# Crystals with the rock-salt structure: lattice parameter a and Young's modulus

The table lists the lattice parameter a and Young's modulus of 10 crystals with the rock-salt structure. All values were calculated with PET-MAD-S 1.6 in UPET 0.3.1.

| crystal | a (Å) | Young's modulus (GPa) |
|---|---|---|
| HgTe | 6.1030 | 50.5 |
| CaTe | 6.3861 | 65.2 |
| YSb | 6.2018 | 89.5 |
| GaAs | 5.3242 | 92.8 |
| TiSi | 5.0566 | 107.1 |
| LaS | 5.8943 | 114.4 |
| LuS | 5.3734 | 138.0 |
| ZrN | 4.5996 | 327.6 |
| TaC | 4.4615 | 357.1 |
| HfC | 4.6415 | 417.7 |

As a rule, the lattice parameter a is smaller in the crystals whose Young's modulus is higher. The rule is not strict. The trend has exceptions. One is LaS. Its Young's modulus is 114.4 GPa, above the 92.8 GPa of GaAs. But its lattice parameter a, 5.8943 Å, is larger than the 5.3242 Å of GaAs. HfC has the highest Young's modulus in the table, 417.7 GPa. The lowest Young's modulus belongs to HgTe, with 50.5 GPa.